Point defects in crystals that contain nickel: outward shift of the neighbours, defect formation energy and maximum shift of a host atom

Using PBEsol in GPAW, we calculated the outward shift of the neighbours, defect formation energy and maximum shift of a host atom of 6 point defects in crystals that contain nickel, and the results are listed below.

| crystal | crystal structure | defect | mean outward shift of neighbours (Å) | defect formation energy (eV) | max. shift of a host atom (Å) |
|---|---|---|---|---|---|
| NiSi3P4 | I-42m | Ni-on-Si antisite (site 2 of 2), cell of 32 atoms | -0.074 | 0.0 | 0.079 |
| K2NiF4 | I4/mmm | K vacancy, cell of 27 atoms | 0.093 | 3.9 | 0.162 |
| NiCu7 | Fm-3m | Ni vacancy, cell of 31 atoms | -0.017 | 1.4 | 0.017 |
| NiRuGe4 | R-3m | Ni vacancy, cell of 23 atoms | 0.014 | 1.3 | 0.361 |
| NiGe2 | fluorite | Ge-on-Ni antisite, cell of 24 atoms | 0.139 | 2.6 | 0.139 |
| CoNiSi4 | R-3m | Ni-on-Co antisite, cell of 24 atoms | 0.026 | 0.4 | 0.026 |

Crystals with a higher defect formation energy tend to have a larger outward shift of the neighbours as well, though there are exceptions. Counterexample: the Ni vacancy in NiCu7, defect formation energy 1.4 eV, outward shift of the neighbours -0.017 Å, against the Ni-on-Co antisite in CoNiSi4, defect formation energy 0.4 eV, outward shift of the neighbours 0.026 Å. The defect formation energy is higher for the Ni vacancy in NiCu7, the outward shift of the neighbours smaller. The highest defect formation energy in the table belongs to the K vacancy in K2NiF4 (3.9 eV). The lowest defect formation energy belongs to the Ni-on-Si antisite in NiSi3P4 (0.0 eV).